Table of minimum direct gap, ionisation energy and mean nearest-neighbour distance for films that contain indium

I have now computed minimum direct gap, ionisation energy and mean nearest-neighbour distance for 13 films that contain indium with LDA, running the unnamed code, and the results are collected in the following table.

```
crystal           crystal structure                    film  minimum direct gap (eV)  ionisation energy (eV)  mean nearest-neighbour distance (Å)
Al2GaInN4(100)                  I-4                   4.5 Å                    0.870                   4.534                               1.7903
InGaZnO4(11-20)                 R3m                   4.9 Å                    1.186                   6.038                               1.9123
ScInO3(0001)                    R-3                   4.7 Å                    2.170                   5.675                               1.9920
ScInCdO4(11-20)                 R3m                   5.1 Å                    1.485                   5.674                               2.0188
Y2ScInN4(11-20)                R-3m                   8.3 Å                    0.610                   3.651                               2.1992
InCuPI(11-20)                   R3m                   6.2 Å                    0.698                   5.194                               2.3524
Ga2In3As2P3(010)               Imm2                   8.1 Å                    1.002                   5.163                               2.4306
In2S3(11-20)                    R-3                   6.5 Å                    1.654                   6.451                               2.4357
InP(10-10)                 wurtzite                   7.1 Å                    1.145                   5.332                               2.4716
In3Sb2P(110)                      –  14 Å, P at the surface                    0.277                   4.866                               2.6695
In4Se3(100)                    Pnnm                  12.1 Å                    0.306                   4.519                               2.7293
InSb(110)               zinc blende                   4.6 Å                    1.303                   4.957                               2.7522
GaIn3Te4(100)                 I-42m                   4.1 Å                    0.512                   4.992                               2.8405
```

The minimum direct gap ranges from 0.277 eV for In3Sb2P(110) to 2.170 eV for ScInO3(0001). As far as I can see, the ionisation energy tends to follow the minimum direct gap: where the minimum direct gap is larger, the ionisation energy is usually higher too. I note an exception in Al2GaInN4(100) compared with GaIn3Te4(100): its minimum direct gap is larger (0.870 eV versus 0.512 eV), while its ionisation energy is lower (4.534 eV versus 4.992 eV). For the 3 entries that contain oxygen, I get a mean minimum direct gap of 1.614 eV. The other crystals give a mean of 0.838 eV.